A table of elastic constant C11, minimum direct gap and density for crystals of space group Fm-3m

Using VASP at the r2SCAN level, the elastic constant C11, minimum direct gap and density were worked out for 12 crystals of space group Fm-3m, as the table shows.

| crystal | C11 (GPa) | minimum direct gap (eV) | density (g/cm³) |
|---|---|---|---|
| Rb2KAsF6 | 86 | 5.0 | 3.5 |
| Rb2PtH6 | 26 | 4.4 | 4.0 |
| Rb2ZrCl6 | 22 | 4.0 | 3.0 |
| Ba2YNbO6 | 293 | 3.5 | 6.1 |
| K2SnCl6 | 25 | 3.0 | 2.7 |
| Cs2AgBiBr6 | 42 | 2.7 | 4.8 |
| CaTa2O6 | 502 | 2.6 | 6.8 |
| Cs2AgSbBr6 | 43 | 2.2 | 4.6 |
| Cs2AgAsBr6 | 45 | 2.1 | 4.7 |
| Rb2PbCl6 | 21 | 1.6 | 3.6 |
| Cs2InAgBr6 | 42 | 0.7 | 4.7 |
| SrGe2PbO6 | 316 | 0.7 | 7.9 |

- No crystal in the table exceeded the elastic constant C11 of CaTa2O6, which came to 502 GPa, and none fell below the 21 GPa of Rb2PbCl6.
- Crystals with a higher density mostly had a higher elastic constant C11 as well.
- Not every pair followed this tendency. Cs2AgBiBr6 had the higher density (4.8 g/cm³ against 3.5 g/cm³ for Rb2KAsF6), yet its elastic constant C11 was lower: 42 GPa against 86 GPa.
- The comparison of Rb2PbCl6 with K2SnCl6 turned up a further case. The density of Rb2PbCl6 was higher (3.6 g/cm³ versus 2.7 g/cm³), and yet the elastic constant C11 of Rb2PbCl6 was lower (21 GPa versus 25 GPa).

These results did not reveal which crystals could be made in practice. Some of them existed only on paper.